Below are 9 crystals of space group Pmmm that contain selenium, each with its lattice parameter b and minimum optical phonon frequency as calculated with PET-MAD-S 1.6 in UPET.

```
crystal      b (Å)  min. optical phonon at Γ (cm⁻¹)
Ge4SeS3      5.480                          -151.21
Ge4Se3S      5.590                          -148.64
Hg4SeS3      5.645                          -148.06
CdHg2SnSe4   5.790                           -49.20
Ge3SnTe2Se2  5.956                          -124.11
Mg3SnTe2Se2  5.960                           -99.50
Cd3SnTe2Se2  6.035                           -50.41
Pb4Se3S      6.137                           -45.74
SnPb3Te2Se2  6.336                           -71.57
```

Ranking the crystals by lattice parameter b and by minimum optical phonon frequency gives broadly similar orders, with a larger lattice parameter b usually meaning a higher minimum optical phonon frequency. Mg3SnTe2Se2 departs from this tendency: its lattice parameter b is larger than that of CdHg2SnSe4 (5.960 Å against 5.790 Å), yet its minimum optical phonon frequency is lower (-99.50 cm⁻¹ against -49.20 cm⁻¹). The 4 crystals that contain tellurium have a mean lattice parameter b of 6.072 Å, the others a mean of 5.728 Å. The largest lattice parameter b belongs to SnPb3Te2Se2 (6.336 Å), the smallest to Ge4SeS3 (5.480 Å).

We report imaginary phonon frequencies as negative numbers in the table. A structure with one or more of them is not stable in this form.